The table lists the distance to the site's neighbours and change in volume per atom of 15 point defects in crystals that contain titanium. All values were calculated with r2SCAN in VASP.

| crystal | crystal structure | defect | mean distance to neighbours (Å) | change in volume (%) |
|---|---|---|---|---|
| Hf3Ti3N4O6 | Amm2 | 16.7% Cl | 2.55 | 10.920 |
| Ti8C5 | R-3m | Ge-doped, cell of 26 atoms | 2.35 | 4.400 |
| Ti2CN | R-3m | P-doped, cell of 28 atoms | 2.32 | 4.233 |
| TiS2 | I4_1/amd | Zr-doped, cell of 24 atoms | 2.54 | 2.618 |
| TiN | rock salt | 12.5% Sc | 2.17 | 2.143 |
| Zr3Ti2Si3 | P6_3/mcm | 25% Hf | 2.76 | 1.948 |
| Ti5Al2C3 | R-3m | 25% In | 3.05 | 1.712 |
| Ti3NbO8 | Pmm2 | Bi-doped, cell of 24 atoms | 2.25 | 0.923 |
| TiC | rock salt | B-doped, cell of 32 atoms | 2.21 | 0.752 |
| Ti | hcp | 4.17% Mg | 2.93 | 0.647 |
| TiRu | CsCl type | 12.5% W | 2.67 | 0.186 |
| TiAlRu2 | Heusler | Ga-doped, cell of 32 atoms | 2.63 | 0.049 |
| Ti4AlN3 | P6_3/mmc | 16.7% Ga | 2.89 | -0.166 |
| Ti2GeC | P6_3/mmc | Mo-doped, cell of 32 atoms | 2.13 | -0.411 |
| TiSiC2 | P6_3mc | V-doped, cell of 32 atoms | 1.94 | -0.913 |

There is no clear link between the distance to the site's neighbours and the change in volume per atom in this set. The distance to the site's neighbours of Hf3Ti3N4O6 with 16.7% Cl is 2.55 Å, close to the 2.54 Å of Zr-doped TiS2. Yet the change in volume per atom of Hf3Ti3N4O6 with 16.7% Cl is 10.920 %, while that of Zr-doped TiS2 is 2.618 %.